Using MACE with MACE-MPA-0, the maximum zone-centre phonon frequency without LO shift, elastic constant C12, elastic constant C44 and mean nearest-neighbour distance were calculated for 11 crystals that contain germanium, and the results are collected below.

```
crystal             max. phonon at Γ, no LO shift (cm⁻¹)  C12 (GPa)  C44 (GPa)  mean nearest-neighbour distance (Å)
Ir4SiGe (P-6m2)                                    280.6     447.77      54.32                               2.5216
Ge7Sn (P-43m)                                      251.8      49.43      41.40                               2.5075
AlFe6Ge2 (P-62m)                                   355.3     141.25      44.59                               2.4643
Ni2Ir2SiGe (P-6m2)                                 333.8     270.58      68.36                               2.4272
TiGe2SnO6 (R3m)                                    677.0     100.95      15.13                               1.9566
LiZnGe (P6_3mc)                                    274.7      49.82      13.67                               2.6074
InGe2N (P6_3/mmc)                                  181.4     139.63       3.03                               2.4691
Ga3Ge2 (P4/mbm)                                    158.5     121.05       6.10                               2.7578
Si3GeC2 (I-4m2)                                    684.7      69.63      69.63                               1.9946
CuGeSe3 (R3c)                                      163.2      56.80       6.32                               2.5264
SiGe5N8 (I-4)                                      830.8     149.85     129.92                               1.8248
```

The elastic constant C44 ranges from 3.03 GPa for InGe2N to 129.92 GPa for SiGe5N8. As a rule, though not without exception, the crystals with a higher maximum zone-centre phonon frequency without LO shift also show a higher elastic constant C44. The tendency does not hold for TiGe2SnO6 compared with Ir4SiGe. Although the maximum zone-centre phonon frequency without LO shift of TiGe2SnO6 is higher, 677.0 cm⁻¹ as opposed to 280.6 cm⁻¹, its elastic constant C44 of 15.13 GPa is lower than the 54.32 GPa of Ir4SiGe. The 4 crystals that contain silicon have a mean elastic constant C44 of 80.56 GPa, compared with 18.61 GPa for the rest.